Phosphorus-doped crystals: distance to the site's neighbours, substitution energy and change in volume per atom

The table lists the distance to the site's neighbours, substitution energy and change in volume per atom of 13 phosphorus-doped crystals. All values were calculated with SevenNet-l3i5 in SevenNet.

```json
[
  {"crystal": "Al2O3", "crystal structure": "R-3c", "defect": "P-doped, cell of 40 atoms", "mean distance to neighbours (Å)": 2.1905, "substitution energy (eV)": 9.1, "change in volume (%)": 4.6},
  {"crystal": "BaSrTi2O6", "crystal structure": "I4mm", "defect": "P-doped, cell of 40 atoms", "mean distance to neighbours (Å)": 2.2058, "substitution energy (eV)": 6.5, "change in volume (%)": 3.8},
  {"crystal": "TaNbO5", "crystal structure": "P2_1/m", "defect": "P-doped, cell of 28 atoms", "mean distance to neighbours (Å)": 2.3051, "substitution energy (eV)": 5.7, "change in volume (%)": 3.5},
  {"crystal": "GeSn3O8", "crystal structure": "Pmmm", "defect": "P-doped, cell of 24 atoms", "mean distance to neighbours (Å)": 2.3525, "substitution energy (eV)": 5.1, "change in volume (%)": 5.9},
  {"crystal": "InHO2", "crystal structure": "Pmn2_1", "defect": "P-doped, cell of 32 atoms", "mean distance to neighbours (Å)": 1.8776, "substitution energy (eV)": 4.8, "change in volume (%)": 6.0},
  {"crystal": "ZrTiPb2O6", "crystal structure": "Pmm2", "defect": "P-doped, cell of 30 atoms", "mean distance to neighbours (Å)": 2.5556, "substitution energy (eV)": 3.9, "change in volume (%)": 7.4},
  {"crystal": "AlGa5N6", "crystal structure": "Cm", "defect": "P-doped, cell of 36 atoms", "mean distance to neighbours (Å)": 2.2008, "substitution energy (eV)": 3.0, "change in volume (%)": 3.4},
  {"crystal": "Pb3SeS2", "crystal structure": "I4/mmm", "defect": "P-doped, cell of 30 atoms", "mean distance to neighbours (Å)": 2.9491, "substitution energy (eV)": 1.2, "change in volume (%)": 0.2},
  {"crystal": "WMo3N4", "crystal structure": "P-3m1", "defect": "P-doped, cell of 32 atoms", "mean distance to neighbours (Å)": 2.3316, "substitution energy (eV)": 0.6, "change in volume (%)": 2.2},
  {"crystal": "Cu8SbAs3", "crystal structure": "Amm2", "defect": "P-doped, cell of 24 atoms", "mean distance to neighbours (Å)": 2.5809, "substitution energy (eV)": 0.0, "change in volume (%)": -0.9},
  {"crystal": "PdSe2", "crystal structure": "Pa-3", "defect": "P-doped, cell of 24 atoms", "mean distance to neighbours (Å)": 2.4221, "substitution energy (eV)": -0.2, "change in volume (%)": -1.2},
  {"crystal": "BaCu6As2", "crystal structure": "P4/mmm", "defect": "P-doped, cell of 36 atoms", "mean distance to neighbours (Å)": 2.3315, "substitution energy (eV)": -0.3, "change in volume (%)": -0.8},
  {"crystal": "Ge2SnC3", "crystal structure": "Cc", "defect": "P-doped, cell of 36 atoms", "mean distance to neighbours (Å)": 2.3831, "substitution energy (eV)": -0.4, "change in volume (%)": 3.2}
]
```

Of all crystals listed, P-doped ZrTiPb2O6 has the largest change in volume per atom (7.4 %). P-doped PdSe2 has the smallest change in volume per atom (-1.2 %). In this table, change in volume per atom and substitution energy mostly rise together. A few crystals may depart from this. An example against the trend is P-doped ZrTiPb2O6. Its change in volume per atom of 7.4 % exceeds the 3.8 % of P-doped BaSrTi2O6. Its substitution energy of 3.9 eV is nonetheless lower than that of P-doped BaSrTi2O6, which is 6.5 eV. The defects considered here carry no charge. Atoms removed or added are exchanged with the pure elements.